## Computed mean nearest-neighbour distance, density and formation energy for crystals of space group R3m that contain sulfur

For 10 crystals of space group R3m that contain sulfur I computed the mean nearest-neighbour distance, density and formation energy with PET-OMat-S. The calculations were carried out in UPET 0.3.1, and the table summarizes the results.

| crystal | mean nearest-neighbour distance (Å) | density (g/cm³) | formation energy (eV/atom) |
|---|---|---|---|
| MgZn4SeS4 | 2.382 | 3.8 | -0.91 |
| Zn2TeS | 2.443 | 4.9 | -0.57 |
| Hg6PbS7 | 2.611 | 6.9 | -0.15 |
| MgZn3HgS5 | 2.388 | 4.4 | -0.78 |
| Fe2NiBi3S8 | 2.407 | 5.6 | -0.19 |
| CaAlSbS | 2.525 | 3.0 | -0.98 |
| Zn4CdSe3S2 | 2.430 | 4.8 | -0.71 |
| CuBiS2 | 2.434 | 5.8 | -0.12 |
| Na3SbSeS3 | 2.606 | 3.1 | -0.76 |
| NaBS2 | 2.058 | 2.3 | -0.31 |

As a rule, though not without exception, a crystal with a higher formation energy also has a higher density here. An exception is NaBS2: its formation energy of -0.31 eV/atom is higher than that of MgZn3HgS5 (-0.78 eV/atom), but its density is lower, 2.3 g/cm³ compared with 4.4 g/cm³. Averaged over the 3 crystals that contain selenium, the formation energy is -0.79 eV/atom. For the other crystals the mean is -0.44 eV/atom.